# Calculated maximum atomic spin moment and maximum gap near the Fermi level for point defects in crystals that contain indium

The table lists maximum atomic spin moment and maximum gap near the Fermi level for 12 point defects in crystals that contain indium. All values were calculated with HSE06 in the unnamed plane-wave code. All crystal structures come from an earlier relaxation with PBEsol.

```
crystal     crystal structure                                                                 defect  max. spin moment of an atom (μB)  max. gap near the Fermi level (eV)
AlGa3In2N6               P3m1                              N vacancy (site 1 of 6), cell of 47 atoms                             0.029                                1.14
YSc2In2N5                C2/m               N vacancy (next to 3 In, 1 Sc and 2 Y), cell of 29 atoms                             0.060                                1.07
AlGa3In4N8                 Cm                              N vacancy (site 2 of 8), cell of 31 atoms                             0.070                                1.69
MgIn2S4                spinel                                             Na-doped, cell of 28 atoms                             0.111                                2.52
ScInN2                 P4/mmm                                           Sc vacancy, cell of 31 atoms                             0.133                                1.29
InCuO2                   R-3m                                             Hg-doped, cell of 28 atoms                             0.184                                0.93
Sc2Ga5InN8              P-42m                                       N interstitial, cell of 33 atoms                             0.213                                2.06
YScInN3                  P3m1                             Sc vacancy (site 2 of 2), cell of 35 atoms                             0.372                                2.12
AlInCu2O4                C2/m  In vacancy, −0.5% biaxial strain in the (001) plane, cell of 31 atoms                             0.380                                1.15
Sc2GaInO6                  R3                             Sc vacancy (site 1 of 2), cell of 39 atoms                             0.582                                2.80
GaInN2                  P-4m2                        25% Eu, −0.5% biaxial strain in the (001) plane                             5.857                                1.35
InSb              zinc blende                                             Gd-doped, cell of 32 atoms                             7.129                                0.67
```

The maximum atomic spin moment spans from 0.029 μB for the N vacancy in AlGa3In2N6 to 7.129 μB for Gd-doped InSb. Knowing the maximum atomic spin moment of a crystal here says little about its maximum gap near the Fermi level.